The density of states near the Fermi level and maximum shift of a host atom of 6 point defects in crystals that contain scandium are given in the table. All of them were obtained from calculations with PBE in VASP.

| crystal | crystal structure | defect | DOS within 0.4 eV of the Fermi level (states/eV per atom) | max. shift of a host atom (Å) |
|---|---|---|---|---|
| ScTaC2 | R-3m | B interstitial, cell of 29 atoms | 0.2 | 0.4 |
| LaScH4 | R-3m | Sc vacancy, cell of 23 atoms | 0.3 | 0.3 |
| Sc2Pt3Si2 | Pbam | Pt-on-Si antisite, cell of 28 atoms | 0.4 | 0.4 |
| Sc3GaC | Pm-3m | Ga vacancy, cell of 34 atoms | 0.4 | 0.1 |
| ScS | rock salt | Sc vacancy, cell of 31 atoms | 0.5 | 0.0 |
| ScCu | CsCl type | Sc vacancy, cell of 31 atoms | 0.8 | 0.1 |

As a rough guide, the crystals whose maximum shift of a host atom is larger are mostly the ones whose density of states near the Fermi level is lower. Compare the Pt-on-Si antisite in Sc2Pt3Si2 with the Sc vacancy in LaScH4: the maximum shift of a host atom is 0.4 Å for the Pt-on-Si antisite in Sc2Pt3Si2 and 0.3 Å for the Sc vacancy in LaScH4, so the Pt-on-Si antisite in Sc2Pt3Si2 has the larger maximum shift of a host atom. Even so, its density of states near the Fermi level of 0.4 states/eV per atom is higher than the 0.3 states/eV per atom of the Sc vacancy in LaScH4.